The table below lists the transverse speed of sound, longitudinal speed of sound, lattice parameter c and Young's modulus of 8 crystals of the NiAs type, calculated with PBE in VASP.

| crystal | transverse speed of sound (km/s) | longitudinal speed of sound (km/s) | c (Å) | Young's modulus (GPa) |
|---|---|---|---|---|
| AlN | 6.7 | 10.969 | 4.8808 | 424.6 |
| TcN | 4.1 | 7.671 | 5.6682 | 420.6 |
| NbP | 4.1 | 7.145 | 6.7200 | 272.3 |
| TaAs | 2.9 | 5.035 | 7.0797 | 253.9 |
| YN | 3.9 | 6.791 | 5.9957 | 216.0 |
| PtBi | 1.4 | 3.211 | 5.5706 | 81.5 |
| InTe | 1.8 | 3.216 | 7.6889 | 52.6 |
| CdTe | 1.1 | 2.876 | 7.1479 | 21.7 |

As a rule, though not without exceptions, a larger lattice parameter c is accompanied by a lower Young's modulus. Against this tendency, NbP has a larger lattice parameter c than PtBi (6.7200 Å and 5.5706 Å) but a higher Young's modulus (272.3 GPa and 81.5 GPa).